# Density and mean nearest-neighbour distance for a set of crystals of space group C2

Calculations with rigid-ion Morse in LAMMPS give the density and mean nearest-neighbour distance of the 16 crystals of space group C2 listed here. Mean atomic masses are given for reference. They follow from the chemical formulas and are not results of the calculations.

```json
[
  {"crystal": "Ti2SiO6", "density (g/cm³)": 2.45, "mean nearest-neighbour distance (Å)": 1.6796, "mean atomic mass (u)": 24.42},
  {"crystal": "SiGeO4", "density (g/cm³)": 2.80, "mean nearest-neighbour distance (Å)": 1.6334, "mean atomic mass (u)": 27.45},
  {"crystal": "ZnGe3O7", "density (g/cm³)": 5.30, "mean nearest-neighbour distance (Å)": 1.7545, "mean atomic mass (u)": 35.93},
  {"crystal": "Ca2ZnCoSi4O12", "density (g/cm³)": 3.77, "mean nearest-neighbour distance (Å)": 1.7096, "mean atomic mass (u)": 25.44},
  {"crystal": "MgZn2O3", "density (g/cm³)": 4.76, "mean nearest-neighbour distance (Å)": 1.9665, "mean atomic mass (u)": 33.84},
  {"crystal": "Zr6SiGeO16", "density (g/cm³)": 5.60, "mean nearest-neighbour distance (Å)": 1.9233, "mean atomic mass (u)": 37.67},
  {"crystal": "Ca2SiGeSn2O10", "density (g/cm³)": 4.67, "mean nearest-neighbour distance (Å)": 1.8179, "mean atomic mass (u)": 36.14},
  {"crystal": "MgZn3Ge4O12", "density (g/cm³)": 4.52, "mean nearest-neighbour distance (Å)": 1.7644, "mean atomic mass (u)": 35.15},
  {"crystal": "Si2SnO6", "density (g/cm³)": 3.37, "mean nearest-neighbour distance (Å)": 1.6262, "mean atomic mass (u)": 30.10},
  {"crystal": "MgSi2SnO7", "density (g/cm³)": 4.07, "mean nearest-neighbour distance (Å)": 1.6815, "mean atomic mass (u)": 28.29},
  {"crystal": "Si6GeSnO16", "density (g/cm³)": 2.87, "mean nearest-neighbour distance (Å)": 1.6140, "mean atomic mass (u)": 25.66},
  {"crystal": "CaZn2O3", "density (g/cm³)": 4.50, "mean nearest-neighbour distance (Å)": 2.0109, "mean atomic mass (u)": 36.47},
  {"crystal": "ZrTiGe4O12", "density (g/cm³)": 4.24, "mean nearest-neighbour distance (Å)": 1.7412, "mean atomic mass (u)": 34.53},
  {"crystal": "SnSiO4", "density (g/cm³)": 2.94, "mean nearest-neighbour distance (Å)": 1.6827, "mean atomic mass (u)": 35.13},
  {"crystal": "SiSn3O8", "density (g/cm³)": 5.74, "mean nearest-neighbour distance (Å)": 1.8828, "mean atomic mass (u)": 42.68},
  {"crystal": "Mg3ZnSi4O12", "density (g/cm³)": 3.32, "mean nearest-neighbour distance (Å)": 1.6782, "mean atomic mass (u)": 22.13}
]
```

The highest density in the table belongs to SiSn3O8 (5.74 g/cm³), the lowest to Ti2SiO6 (2.45 g/cm³). On the whole, the density and the mean nearest-neighbour distance rise together: where the density is higher, the mean nearest-neighbour distance is mostly larger too. One counterexample is ZnGe3O7, whose density of 5.30 g/cm³ is higher than that of CaZn2O3 (4.50 g/cm³), although its mean nearest-neighbour distance, 1.7545 Å, is smaller than the 2.0109 Å of CaZn2O3. Si2SnO6 is another exception: it has the higher density (3.37 g/cm³ against 2.45 g/cm³ for Ti2SiO6), yet its mean nearest-neighbour distance is smaller, at 1.6262 Å compared with 1.6796 Å.